Using HSE06 as implemented in the unnamed code, we computed the change in volume per atom, distance to the site's neighbours and gap between filled and empty levels of 12 gallium-doped crystals. The table below summarizes these values.

```
crystal     crystal structure                      defect  change in volume (%)  mean distance to neighbours (Å)  gap between filled and empty levels (eV)
YAl3B4O12                 R32  Ga-doped, cell of 40 atoms                   2.6                           1.7600                                       6.8
AlAg2BS4                  I-4  Ga-doped, cell of 40 atoms                   2.8                           2.2631                                       3.1
AlAgTe2                 I-42d  Ga-doped, cell of 32 atoms                   0.0                           2.6414                                       1.9
In2S3                    R-3c  Ga-doped, cell of 30 atoms                  −1.6                           2.5079                                       1.4
CdSiSnO5                 C2/c  Ga-doped, cell of 32 atoms                   1.8                           1.8293                                       1.4
Bi2SiO5                Cmc2_1  Ga-doped, cell of 32 atoms                   3.3                           1.8343                                       1.2
BaSi2                  P4_332  Ga-doped, cell of 24 atoms                   0.8                           2.5069                                       0.0
CdAg2GeTe4              I-42m  Ga-doped, cell of 32 atoms                  −0.3                           2.6328                                       0.0
CdSe              zinc blende  Ga-doped, cell of 32 atoms                  −0.1                           2.5032                                       0.0
Mg2InSbN4              Pmn2_1  Ga-doped, cell of 64 atoms                   0.1                           1.9807                                       0.0
Cu2ZnSnSe4              I-42m  Ga-doped, cell of 40 atoms                   2.1                           2.4447                                       0.0
Si6Ge3Sn                 Imm2  Ga-doped, cell of 30 atoms                   0.6                           2.4226                                       0.0
```

The largest change in volume per atom in the table belongs to Ga-doped Bi2SiO5 (3.3 %), and the smallest belongs to Ga-doped In2S3 (−1.6 %). In general, the distance to the site's neighbours is smaller where the change in volume per atom is larger, although the trend is not strict.

Compare Ga-doped AlAg2BS4 with Ga-doped CdSiSnO5. The change in volume per atom is larger for Ga-doped AlAg2BS4 (2.8 % against 1.8 %), but the distance to the site's neighbours of Ga-doped AlAg2BS4 is larger (2.2631 Å against 1.8293 Å). The 3 crystals that contain oxygen have a mean change in volume per atom of 2.6 %, while the others average 0.5 %.